Computed values of defect formation energy and maximum atomic spin moment for point defects in crystals that contain nickel

For 8 point defects in crystals that contain nickel, the defect formation energy and maximum atomic spin moment given below were calculated with PBE, using the unnamed plane-wave code.

```
crystal	crystal structure	defect	defect formation energy (eV)	max. spin moment of an atom (μB)
Ba4FeNiO8	Pc	O vacancy (site 4 of 8), cell of 27 atoms	1.25	2.5
CoNiSi4	R-3m	Co-on-Si antisite (next to 4 Ni), cell of 48 atoms	0.81	1.2
V2CoNiSi2	P-4m2	Co vacancy, cell of 23 atoms	1.78	0.0
CsRbNi2Cl6	P-6m2	Cl vacancy (site 2 of 2), cell of 29 atoms	1.83	1.5
FeNiPt	Cm	Ni vacancy (next to 3 Fe, 3 Ni and 6 Pt), cell of 35 atoms	1.43	3.0
FeNi4	I4/m	Fe-on-Ni antisite, cell of 30 atoms	-0.12	2.8
Fe2CoNiB4	Pm	Fe-on-Ni antisite, cell of 32 atoms	-0.04	1.1
MnNiO3	R-3	Mn vacancy, cell of 39 atoms	5.91	2.2
```

In this table the maximum atomic spin moment and the defect formation energy show no clear relation. Of the crystals listed, the Mn vacancy in MnNiO3 has the highest defect formation energy (5.91 eV) and the Fe-on-Ni antisite in FeNi4 the lowest (-0.12 eV). Averaged over the 4 crystals that contain iron, the defect formation energy is 0.63 eV. Over the other crystals it is 2.58 eV. The pure elements serve as the reference for exchanged atoms in the defect energies, all defects being neutral.